### Young's modulus and transverse speed of sound across crystals of space group Pmm2

What the table holds is the Young's modulus and transverse speed of sound of 10 crystals of space group Pmm2, and every value comes from a SevenNet-0 calculation run in SevenNet.

| crystal | Young's modulus (GPa) | transverse speed of sound (km/s) |
|---|---|---|
| YZrHf2 | 29.1 | 1.06 |
| LuZrHf2 | 29.7 | 0.98 |
| AlGaBiSb | 36.5 | 1.56 |
| CoNi2PdSi8 | 49.2 | 1.84 |
| Hf3NbO8 | 121.8 | 2.18 |
| ZrTiW2Si4 | 128.2 | 2.39 |
| PtRhMo2 | 159.0 | 2.06 |
| MnCoNiPt | 164.0 | 2.24 |
| NbVN2 | 285.9 | 3.89 |
| TaW2MoC4 | 339.5 | 3.09 |

On the whole, Young's modulus and transverse speed of sound go up together, in the sense that crystals whose Young's modulus is higher mostly have a higher transverse speed of sound. One exception is LuZrHf2 against YZrHf2: LuZrHf2 has the higher Young's modulus (29.7 GPa against 29.1 GPa), yet its transverse speed of sound is lower, 0.98 km/s against 1.06 km/s.